Lattice parameter a and density calculated for crystals of space group Pmm2 that contain sulfur

We calculated the lattice parameter a and density of 9 crystals of space group Pmm2 that contain sulfur with PBE+D3(BJ), using VASP, and collect the results in the table below. The mean atomic mass is included for reference and is fixed by the formula, independent of the calculations.

```
crystal    a (Å)  mean atomic mass (u)  density (g/cm³)
Ti2WMoS8   3.196                    53             4.94
Mo3SnS8    3.225                    55             4.95
TaVS5      4.221                    56             3.91
NbWMo2S8   3.189                    60             5.72
NbVW2S8    3.188                    64             6.07
NbReWMoS8  3.199                    68             6.56
HfVW2S8    3.219                    71             6.55
VW3S8      3.152                    72             6.95
ReW2MoS8   3.144                    76             7.27
```

The largest lattice parameter a in the table belongs to TaVS5 (4.221 Å) and the smallest lattice parameter a to ReW2MoS8 (3.144 Å). For the majority of entries, a crystal whose density is higher than that of another has a smaller lattice parameter a. For NbReWMoS8 and NbWMo2S8 the trend is reversed: NbReWMoS8 has the higher density of the two (6.56 g/cm³ against 5.72 g/cm³), while its lattice parameter a is larger (3.199 Å against 3.189 Å).